### Band gap and effective electron mass of crystals that contain aluminium

Below are 8 crystals that contain aluminium. For each one the table gives the band gap and effective electron mass, as calculated with WC in GPAW. The structures used here had been relaxed beforehand with a different method, PBE.

\begin{tabular}{lrrr}
\hline
crystal & structure & band gap (eV) & electron mass (mₑ) \\
\hline
Al2InSbAs2 & Cm & 0.51 & 0.048 \\
AlGaBSb3 & C222\_1 & 0.46 & 0.065 \\
AlAgTe2 & I-42d & 0.93 & 0.094 \\
SrAlInS4 & Ama2 & 2.60 & 0.341 \\
HfAl2GeO6 & P4/mmm & 1.98 & 0.419 \\
NbAlC2 & P6\_3mc & 0.48 & 0.492 \\
LaYAl2O6 & I-42m & 3.60 & 0.648 \\
NbAlO4 & Cmc2\_1 & 3.12 & 2.454 \\
\hline
\end{tabular}

The largest band gap in the table belongs to LaYAl2O6 (3.60 eV). The smallest band gap belongs to AlGaBSb3 (0.46 eV). On the whole, band gap and effective electron mass go together here: where the band gap is larger, the effective electron mass is usually larger too. Exceptions exist. Take AlAgTe2: its band gap, 0.93 eV, is larger than that of NbAlC2, 0.48 eV. Yet its effective electron mass, 0.094 mₑ, is smaller than that of NbAlC2, 0.492 mₑ.

Calculated with WC, band gaps are usually somewhat smaller than in measurements.